Calculated effective electron mass and minimum direct gap of crystals of four elements

The table lists the effective electron mass and minimum direct gap of 8 crystals of four elements, calculated with WC in GPAW 26.7.0. All structures used here had first been relaxed with PBE. Mean atomic masses are given by the formula of each crystal and are not calculated results.

```
crystal	structure	mean atomic mass (u)	electron mass (mₑ)	minimum direct gap (eV)
ZrSi2GeO8	P2/m	29.0	0.66	1.386
Li2NbAsO6	R3	27.8	1.06	2.824
ZnPbSeS	P3m1	95.9	0.74	0.928
Sc2AlGaO6	Cm	28.3	0.44	3.584
TiTl2CdTe4	I-42m	134.9	0.40	0.995
K2TaNbO6	P4mm	44.8	0.41	2.353
LaYAl2O6	I-42m	37.8	0.65	3.603
CsKSnCl6	F-43m	55.9	0.61	2.496
```

A higher mean atomic mass is, for the most part, accompanied by a smaller minimum direct gap. LaYAl2O6 and Li2NbAsO6 go against this tendency: LaYAl2O6 has the higher mean atomic mass of the two (37.8 u against 27.8 u), yet its minimum direct gap, 3.603 eV, is larger than that of Li2NbAsO6, 2.824 eV. CsKSnCl6 and ZrSi2GeO8 form a second exception: CsKSnCl6 has the higher mean atomic mass (55.9 u against 29.0 u), yet its minimum direct gap is larger (2.496 eV against 1.386 eV).

Whether every one of these crystals can actually be made is not settled by such calculations. Some are known only on paper.